Calculations with LDA in CP2K give the net spin moment per atom, density and lattice parameter a of the 8 crystals of the CdI2 type shown in the table. Mean atomic mass is fixed by the formula and needs no calculation.

| crystal | net moment per atom (μB) | density (g/cm³) | mean atomic mass (u) | a (Å) |
|---|---|---|---|---|
| CoNi2 | 1.0 | 9.7 | 59 | 2.423 |
| FeTe2 | 0.4 | 7.7 | 104 | 3.694 |
| VTe2 | 0.2 | 7.1 | 102 | 3.577 |
| VI2 | 1.0 | 5.6 | 102 | 4.012 |
| MnI2 | 1.7 | 5.5 | 103 | 4.034 |
| TiBr2 | 0.0 | 5.3 | 69 | 3.406 |
| VBr2 | 1.0 | 5.0 | 70 | 3.723 |
| Al2Co | 0.1 | 4.9 | 38 | 2.723 |

Lattice parameter a and mean atomic mass tend to rise together, a larger lattice parameter a mostly going with a higher mean atomic mass. VI2 departs from this: its lattice parameter a is larger than that of FeTe2 (4.012 Å against 3.694 Å), yet its mean atomic mass is lower (102 u against 104 u). Of the crystals listed, MnI2 has the largest lattice parameter a (4.034 Å) and CoNi2 the smallest lattice parameter a (2.423 Å).